Data set on crystals that contain tungsten, with volume per atom and Debye temperature

Listed are 13 crystals that contain tungsten with their volume per atom and Debye temperature, as calculated in UPET 0.3.1 with PET-OMat-S.

| crystal | structure | volume per atom (Å³) | elastic Debye temperature (K) |
|---|---|---|---|
| WN2 | P-6m2 | 9.7 | 652.84 |
| ZrNbW2N4 | Pmm2 | 10.8 | 570.28 |
| Ta2Co9W | R3m | 11.8 | 451.98 |
| NbV3W2C3 | R3 | 12.1 | 498.71 |
| Cr5W3 | Cmm2 | 13.5 | 440.06 |
| Ru2W3Si10 | C2/m | 13.6 | 526.32 |
| NbW2Si6 | C222 | 14.0 | 549.75 |
| CuIrW2 | Pmm2 | 14.7 | 316.82 |
| PtIrWMo | Pmm2 | 15.2 | 388.80 |
| Re3W | P4/mmm | 15.4 | 268.55 |
| TiTaAl9W | Fmm2 | 15.6 | 515.30 |
| AgW3 | Immm | 16.5 | 278.24 |
| TaNb4W2Mo3 | Amm2 | 17.0 | 314.46 |

The volume per atom ranged from 9.7 Å³ for WN2 to 17.0 Å³ for TaNb4W2Mo3. On the whole, a higher Debye temperature went with a smaller volume per atom in this table.

NbW2Si6 and Ta2Co9W did not fit the tendency. NbW2Si6 had the higher Debye temperature, 549.75 K against 451.98 K, and still the larger volume per atom, 14.0 Å³ against 11.8 Å³. Another exception was found for TiTaAl9W and Cr5W3. The Debye temperature of TiTaAl9W was higher (515.30 K against 440.06 K for Cr5W3), but its volume per atom of 15.6 Å³ was larger than the 13.5 Å³ of Cr5W3.